Calculated lattice parameter c, maximum zone-centre phonon frequency without LO shift and static permittivity of crystals of space group P-62m that contain fluorine

The table below gives the lattice parameter c, maximum zone-centre phonon frequency without LO shift and static permittivity of 6 crystals of space group P-62m that contain fluorine, which I calculated with PBEsol in the unnamed plane-wave code.

```
crystal	c (Å)	max. phonon at Γ, no LO shift (cm⁻¹)	static relative permittivity
ThK2F6	3.7993	442.41	9.04
CaF2	3.4823	423.88	14.39
ThRb2F6	3.8162	439.45	8.64
ThCs2F6	3.8462	438.02	9.24
SrF2	3.6914	385.81	11.65
BaF2	3.9398	346.17	13.27
```

CaF2 has the highest static permittivity in the table, at 14.39, and ThRb2F6 the lowest, at 8.64. As a rule, a higher static permittivity goes with a lower maximum zone-centre phonon frequency without LO shift here, with some exceptions.

ThK2F6 and ThRb2F6 go against this: ThK2F6 has the higher static permittivity of the two (9.04 against 8.64), yet its maximum zone-centre phonon frequency without LO shift is higher (442.41 cm⁻¹ against 439.45 cm⁻¹). Taking only the 3 crystals that contain thorium, the mean static permittivity is 8.97, compared with 13.10 for all other entries.